## Overview of films that contain iron with calculated surface energy and maximum atomic spin moment

This table gives calculated values, not measured ones: the surface energy and maximum atomic spin moment of 9 films that contain iron, obtained with PBEsol in Quantum ESPRESSO.

```
crystal           crystal structure    film  surface energy (J/m²)  max. spin moment of an atom (μB)
Fe4B3(001)                     C2/c  11.1 Å                   3.80                              2.07
MnFeB2(010)                  Pmc2_1  12.1 Å                   3.52                              2.01
FeCoNi(100)                    I4mm   3.7 Å                   2.78                              2.75
FeNi(001)                      C2/m   4.3 Å                   2.76                              2.86
FeCo(10-10)                    R-3m   3.6 Å                   2.74                              2.77
FeCu(11-20)                    R-3m   8.7 Å                   2.27                              2.82
CrFeAs2(010)                 Pmc2_1  18.1 Å                   1.98                              2.07
Fe2Ni2AsP(11-20)               R-3m   5.6 Å                   1.60                              1.99
Sr3Fe2O5(010)                  Immm   7.6 Å                   0.97                              2.86
```

The surface energy ranges from 0.97 J/m² for Sr3Fe2O5(010) to 3.80 J/m² for Fe4B3(001). The maximum atomic spin moment does not follow the surface energy in any clear way here.